Calculated change in volume per atom, maximum gap near the Fermi level and substitution energy for point defects in crystals that contain antimony

For 13 point defects in crystals that contain antimony, we calculated the change in volume per atom, maximum gap near the Fermi level and substitution energy with r2SCAN+D3(BJ) in VASP 6.6.1, and the results are collected below.

```
crystal,crystal structure,defect,change in volume (%),max. gap near the Fermi level (eV),substitution energy (eV)
BiSbTeSe2,Cm,"P-doped, cell of 30 atoms",-1.85,0.544,1.51
Sb4Te5Se,R3m,"P-doped, cell of 40 atoms",-1.73,0.309,1.14
BiSb3Te3Se3,R3m,"S-doped, cell of 30 atoms",-1.32,0.426,-0.14
Sb2Te2Se,R-3m,"Ge-doped, cell of 35 atoms",-1.26,0.250,0.43
SbSI,Pnma,"Se-doped, cell of 24 atoms",-1.25,1.412,1.64
SbI3,R-3,"As-doped, cell of 32 atoms",-1.19,2.206,0.76
BiSbTe2S,R3m,"Cd-doped, cell of 35 atoms",-1.06,0.621,-0.13
Sb2S3,C2/m,"Pb-doped, cell of 30 atoms",-0.99,1.120,0.03
Bi2Sb4Te9,Cm,"Br-doped, cell of 30 atoms",0.47,0.237,-0.33
Sb2Se3,Pnma,"Cl-doped, cell of 40 atoms",0.51,0.827,-0.21
Sb2Te3,R-3m,"Lu-doped, cell of 35 atoms",0.53,0.625,-3.40
InSbTe2Se,R3m,"I-doped, cell of 35 atoms",0.76,0.532,-0.27
Sb2AsS2,C2/m,"Bi-doped, cell of 30 atoms",2.47,0.330,0.27
```

In this set, Lu-doped Sb2Te3 has the lowest substitution energy, at −3.40 eV, and Se-doped SbSI the highest substitution energy, at 1.64 eV. Crystals with a higher substitution energy mostly show a smaller change in volume per atom, with some exceptions. Comparing Bi-doped Sb2AsS2 and Br-doped Bi2Sb4Te9 shows an exception. The substitution energy is higher for Bi-doped Sb2AsS2 (0.27 eV) than for Br-doped Bi2Sb4Te9 (−0.33 eV). The change in volume per atom, however, is larger for Bi-doped Sb2AsS2 (2.47 %) than for Br-doped Bi2Sb4Te9 (0.47 %). All defects are taken as neutral, with energies referred to the pure elements for any atoms added or removed.